I calculated the elastic constant C33 and lattice parameter a of 8 crystals of space group P3m1 that contain carbon with PBE in VASP, and the table below lists the results.

```
crystal   C33 (GPa)  a (Å)
TiWC          460.3  3.010
HfMoC         384.1  3.134
TaSi3C4       476.6  3.151
Si3PbC4       421.7  3.249
Ga2CO         199.2  3.338
VAlC2         188.8  3.379
BaZn2TeC      109.5  4.113
BaCd2TeC       84.5  4.381
```

Crystals with a higher elastic constant C33 mostly have a smaller lattice parameter a, though not without exceptions. TaSi3C4 does not fit this: its elastic constant C33 is higher than that of TiWC (476.6 GPa against 460.3 GPa), yet its lattice parameter a is larger (3.151 Å against 3.010 Å). The lattice parameter a ranges from 3.010 Å for TiWC to 4.381 Å for BaCd2TeC.